Each row is one of 9 films with (010) faces that contain oxygen. The columns hold ionisation energy and band gap. The values come from PBE+U calculations run in SIESTA 5.4.2. Geometries were taken from a PBEsol relaxation done beforehand.

\begin{tabular}{lrrrr}
\hline
crystal & crystal structure & film & ionisation energy (eV) & band gap (eV) \\
\hline
V2O5(010) & Pmmn & 11.5 Å & 6.34 & 1.514 \\
TiGeO4(010) & Cmmm & 12.9 Å & 7.62 & 1.703 \\
TiO2(010) & Pbca & 4.6 Å & 8.02 & 3.782 \\
VTlO3(010) & Pbcm & 21.9 Å & 6.68 & 2.849 \\
HfTiO4(010) & P2\_12\_12 & 7.6 Å & 6.31 & 2.902 \\
ScIn2Cu3O6(010) & C2/m & 14.8 Å & 4.40 & 0.848 \\
ZrTiO4(010) & P2\_1/m & 3.8 Å & 7.39 & 4.259 \\
Li2FeCoO4(010) & C2/m & 4.2 Å & 4.45 & 0.208 \\
Ca3MnO4(010) & C2/m & 8.3 Å & 2.06 & 1.206 \\
\hline
\end{tabular}

A larger band gap tends to go with a higher ionisation energy. HfTiO4(010) and TiGeO4(010) are one exception to this. The band gap of HfTiO4(010) is larger (2.902 eV against 1.703 eV). Its ionisation energy is lower (6.31 eV against 7.62 eV). The tendency also fails for Ca3MnO4(010) and Li2FeCoO4(010). Ca3MnO4(010) has the larger band gap of the two, with 1.206 eV compared to 0.208 eV. Its ionisation energy of 2.06 eV is nevertheless lower than the 4.45 eV of Li2FeCoO4(010). The ionisation energy ranges from 2.06 eV for Ca3MnO4(010) to 8.02 eV for TiO2(010).